## Crystals of three elements: density of states near the Fermi level and Poisson's ratio

The density of states near the Fermi level and Poisson's ratio given here for 10 crystals of three elements are calculated values (LDA, CP2K).

```
crystal	structure	DOS within 0.2 eV of the Fermi level (states/eV per atom)	Poisson's ratio
ZnNi2Ge	Heusler	0.46	0.406
Ca2CdSb	Amm2	0.29	0.239
Si2GeC	P-4m2	0.19	0.295
TiSnSe4	P-3m1	0.23	0.269
LaAlGa	P-6m2	0.61	0.198
Ge5Sn2C	R3m	0.08	0.230
VCo2Si2	I4/mmm	0.69	0.325
Ti3CdC	Pm-3m	0.68	0.231
ZnNiSn2	P-3m1	0.37	0.307
ZnCo3C	Pm-3m	0.81	0.289
```

In this set of crystals, the density of states near the Fermi level does not follow the Poisson's ratio in any clear way. For Ge5Sn2C and Ti3CdC, the Poisson's ratio differs only slightly (0.230 against 0.231), whereas the density of states near the Fermi level differs considerably (0.08 states/eV per atom against 0.68 states/eV per atom). A mean Poisson's ratio of 0.334 is found for the 3 crystals that contain zinc, and one of 0.255 for the rest.